Density, volume per atom and formation energy of crystals of three elements, calculated values

The table lists the density, volume per atom and formation energy of 11 crystals of three elements, calculated with rev-vdW-DF2 in VASP. The mean atomic mass follows from the formula alone and does not depend on the calculations.

| crystal | structure | density (g/cm³) | volume per atom (Å³) | mean atomic mass (u) | formation energy (eV/atom) |
|---|---|---|---|---|---|
| TaWSe4 | P-6m2 | 8.8 | 21.33 | 113.45 | -0.67 |
| MnBiO3 | C2/m | 7.2 | 14.34 | 62.38 | -1.49 |
| Y2HfB6 | R-3m | 6.9 | 11.21 | 46.80 | -0.74 |
| Ti4Te5Se3 | P3m1 | 5.8 | 25.32 | 88.87 | -0.77 |
| Sc2GaAg | P4/mmm | 5.8 | 19.24 | 66.88 | -0.48 |
| In4Se3S | P-6m2 | 5.2 | 29.22 | 91.03 | -0.51 |
| BiSb3S6 | Cm | 5.1 | 24.91 | 76.66 | -0.36 |
| Zn4SeS3 | Imm2 | 4.7 | 19.40 | 54.58 | -0.49 |
| Si2GeC | Pmm2 | 3.7 | 15.80 | 35.20 | 0.38 |
| Si4GeC3 | P6_3mc | 3.5 | 13.09 | 27.63 | 0.03 |
| Al2PI | P-6m2 | 3.3 | 27.03 | 52.96 | -0.16 |

Values of the volume per atom lie between 11.21 Å³, for Y2HfB6, and 29.22 Å³, for In4Se3S. Where the mean atomic mass is higher, the volume per atom is usually larger too. Compared with Al2PI, TaWSe4 has a higher mean atomic mass (113.45 u against 52.96 u) but a smaller volume per atom (21.33 Å³ against 27.03 Å³), contrary to the trend.